The table lists 13 point defects in crystals that contain selenium. For each, it gives the distance to the site's neighbours and density of states near the Fermi level. All values were calculated with rVV10 in the unnamed code.

| crystal | crystal structure | defect | mean distance to neighbours (Å) | DOS within 0.4 eV of the Fermi level (states/eV per atom) |
|---|---|---|---|---|
| Nb2PdSe2S4 | C2/m | Al-doped, cell of 45 atoms | 2.4091 | 0.19 |
| AuSe | C2/m | P-doped, cell of 24 atoms | 2.4097 | 0.27 |
| PtSe2 | CdI2 type | Lu-doped, cell of 27 atoms | 2.7668 | 0.29 |
| NbWSe4 | P-6m2 | Cr-doped, cell of 24 atoms | 2.5442 | 0.30 |
| W2Mo2Te7Se | Pm | Sb-doped, cell of 24 atoms | 2.7871 | 0.36 |
| Pt5Te2Se8 | C2/m | Cl-doped, cell of 30 atoms | 2.6935 | 0.37 |
| HgSnTeSe | Pm | 12.5% As, −1.6% biaxial strain in the (100) plane | 2.9641 | 0.38 |
| NbWTeSe3 | P3m1 | 25% Bi | 3.0849 | 0.40 |
| TiSe2 | R-3m | Ta-doped, cell of 36 atoms | 2.6081 | 0.42 |
| NbWSeS3 | Cm | Br-doped, cell of 24 atoms | 2.6670 | 0.42 |
| ZrTiSe4 | P2/m | 12.5% Bi | 3.0210 | 0.47 |
| TaSe2 | P-6m2 | As-doped, cell of 36 atoms | 2.5978 | 0.69 |
| VSe2 | CdI2 type | S-doped, cell of 27 atoms | 2.3638 | 0.70 |

Among these crystals, NbWTeSe3 with 25% Bi has the largest distance to the site's neighbours. S-doped VSe2 has the smallest one. The density of states near the Fermi level and the distance to the site's neighbours show no clear relation in this table. Consider the crystals that contain tellurium. There are 4 of them. On average their distance to the site's neighbours is 2.8824 Å, against 2.5986 Å for the others.